**A table of densities of states near the Fermi level for crystals that contain iodine**

For 13 crystals that contain iodine we calculated the densities of states near the Fermi level with LDA (VWN), using FLEUR MaX-R8.1, and the results are collected in the table below. The geometries used here come from earlier relaxations with rev-vdW-DF2. The mean atomic mass listed in the table is taken from the formula rather than from the calculations.

| crystal | structure | mean atomic mass (u) | DOS within 0.2 eV of the Fermi level (states/eV per atom) |
|---|---|---|---|
| CrWP2I2 | P-6m2 | 91.93 | 0.641 |
| In4Se2SI | Cm | 97.02 | 0.475 |
| VWP2I2 | P-6m2 | 91.75 | 1.113 |
| FeI2 | CdI2 type | 103.21 | 1.271 |
| NbPI | P-6m2 | 83.59 | 0.899 |
| TiWP2I2 | P-6m2 | 91.24 | 1.418 |
| MoAsI | P-6m2 | 99.26 | 0.934 |
| NbSbI | P-6m2 | 113.86 | 0.615 |
| Ni2SI2O | Pmm2 | 69.87 | 0.547 |
| WAsI | P-6m2 | 128.55 | 0.847 |
| WSbI | P-6m2 | 144.17 | 0.933 |
| CoI2 | CdI2 type | 104.24 | 0.885 |
| ScInPI | P4mm | 79.41 | 0.105 |

The highest density of states near the Fermi level in the table belongs to TiWP2I2, at 1.418 states/eV per atom, while ScInPI has the lowest, at 0.105 states/eV per atom. Across this set, knowing the mean atomic mass of a crystal says little about its density of states near the Fermi level. A similar mean atomic mass, 91.93 u for CrWP2I2 and 91.24 u for TiWP2I2, does not mean a similar density of states near the Fermi level here: the values are 0.641 states/eV per atom and 1.418 states/eV per atom.